The following values of minimum direct gaps were obtained from HSE06@PBE calculations in GPAW 26.7.0 for 9 crystals of three elements. The crystal structures had been relaxed with PBE before these calculations. Unlike the other columns, the mean atomic mass is not calculated but taken from the formula.

```
crystal   structure  minimum direct gap (eV)  mean atomic mass (u)
AlH3O3   P2_12_12_1                      7.5                 11.14
Mg3B2O6        Pnnm                      7.4                 17.32
CdCO3          R-3c                      5.2                 34.48
Al5GaN6          Cm                      4.9                 24.06
HfPbO3         Pbam                      3.8                 86.74
LaLuS3       P2_1/m                      2.9                 82.01
SnPbO3          R32                      2.6                 74.78
SnSeS    I2_12_12_1                      2.4                 76.58
ZrHfS4           Pc                      2.4                 66.33
```

Crystals with a higher mean atomic mass tend to have a smaller minimum direct gap. An exception is found in HfPbO3 and ZrHfS4: although the mean atomic mass of HfPbO3 is higher (86.74 u against 66.33 u), its minimum direct gap is larger than that of ZrHfS4 (3.8 eV against 2.4 eV).